## Outward shift of the neighbours and maximum shift of a host atom for point defects in crystals that contain antimony

Listed below are 7 point defects in crystals that contain antimony. For each, the outward shift of the neighbours and maximum shift of a host atom were calculated with r2SCAN, using VASP.

| crystal | crystal structure | defect | mean outward shift of neighbours (Å) | max. shift of a host atom (Å) |
|---|---|---|---|---|
| Ga3In2Sb2P3 | R3m | P vacancy (next to 4 Ga), cell of 29 atoms | -0.5 | 2.2 |
| Ga5SbAsP3 | R3m | Ga vacancy (site 5 of 5), cell of 29 atoms | -0.5 | 2.1 |
| In3SbP2 | C222 | P vacancy (site 2 of 3), cell of 23 atoms | -0.2 | 0.5 |
| Ga4In2SbAs5 | P3m1 | In vacancy (next to 4 As), cell of 35 atoms | -0.3 | 0.4 |
| Ga2SbAs | P3m1 | Sb-on-Ga antisite (next to 1 As and 3 Sb), cell of 36 atoms | 0.2 | 0.3 |
| In3SbAs2 | P3m1 | Sb-on-In antisite (next to 4 As), cell of 24 atoms | 0.1 | 0.1 |
| LiSb | P4/mmm | Sb-on-Li antisite, cell of 32 atoms | 0.1 | 0.1 |

For the 3 crystals that contain phosphorus, the maximum shift of a host atom averages 1.6 Å. For all others it averages 0.2 Å. As a rule, a larger outward shift of the neighbours comes with a smaller maximum shift of a host atom. The trend is clear but not strict. The Sb-on-Ga antisite in Ga2SbAs and the Sb-on-In antisite in In3SbAs2 form an exception. The outward shift of the neighbours of the Sb-on-Ga antisite in Ga2SbAs is 0.2 Å, against 0.1 Å for the Sb-on-In antisite in In3SbAs2. The maximum shift of a host atom of the Sb-on-Ga antisite in Ga2SbAs is 0.3 Å, which is larger than the 0.1 Å of the Sb-on-In antisite in In3SbAs2.